**Computed values of minimum direct gaps for crystals that contain lead**

This table records the minimum direct gaps calculated for 8 crystals that contain lead. GPAW was used with HSE06@PBE throughout. The crystal structures had been relaxed with rev-vdW-DF2 before these calculations. No calculation was needed for the mean atomic mass, which followed from the formula.

| crystal | minimum direct gap (eV) | mean atomic mass (u) |
|---|---|---|
| Sn2Pb2Te3Se (Pm) | 0.756 | 139 |
| SnPbF4 (P4/nmm) | 4.245 | 67 |
| PbF4 (I4/mmm) | 4.074 | 57 |
| SnPb3S4 (P4mm) | 1.088 | 109 |
| CdPbO2 (P4/nmm) | 2.545 | 88 |
| GePbO2 (Pc) | 3.174 | 78 |
| GePbS2 (Pmc2_1) | 1.782 | 86 |
| PbBr2 (Cmce) | 3.340 | 122 |

In most cases, a larger minimum direct gap went with a lower mean atomic mass. PbBr2 and GePbS2 went against this. With a minimum direct gap of 3.340 eV, PbBr2 exceeded GePbS2, at 1.782 eV, yet the mean atomic mass of PbBr2 was 122 u and thus higher than the 86 u of GePbS2. Of the crystals in the table, SnPbF4 had the largest minimum direct gap, at 4.245 eV, and Sn2Pb2Te3Se the smallest, at 0.756 eV.